In the following table you will find 8 point defects in crystals that contain chlorine together with their gap between filled and empty levels, substitution energy and maximum atomic spin moment. All of these numbers were calculated with r2SCAN+D3(BJ) in VASP.

| crystal | crystal structure | defect | gap between filled and empty levels (eV) | substitution energy (eV) | max. spin moment of an atom (μB) |
|---|---|---|---|---|---|
| SbI3Cl8 | P-1 | Se-doped, cell of 36 atoms | 0.7 | 1.389 | 0.463 |
| AlClO | Pmmn | N-doped, cell of 24 atoms | 1.6 | 5.548 | 0.513 |
| Bi2BrClO2 | P4mm | Pb-doped, cell of 24 atoms | 0.1 | 1.232 | 0.211 |
| ZrI2Cl2 | P2/c | Se-doped, cell of 30 atoms | 0.7 | 2.440 | 0.360 |
| ZrCl4 | P2/c | Se-doped, cell of 30 atoms | 0.8 | 2.925 | 0.531 |
| CdCl2 | P-4m2 | In-doped, cell of 24 atoms | 0.2 | 1.069 | 0.348 |
| MgZnCl4 | P-4m2 | Li-doped, cell of 24 atoms | 0.0 | 3.201 | 0.123 |
| BeCl2 | Ibam | S-doped, cell of 30 atoms | 1.9 | 2.653 | 0.536 |

On the whole, the maximum atomic spin moment is larger where the gap between filled and empty levels is larger, though not in every case. N-doped AlClO and Se-doped ZrCl4 go against this: with 1.6 eV against 0.8 eV, N-doped AlClO has the larger gap between filled and empty levels, while its maximum atomic spin moment (0.513 μB) is smaller than that of Se-doped ZrCl4 (0.531 μB). I find the largest gap between filled and empty levels for S-doped BeCl2, 1.9 eV, and the smallest for Li-doped MgZnCl4, 0.0 eV.

All defects here are neutral. Their energies refer to atoms exchanged with the pure elements.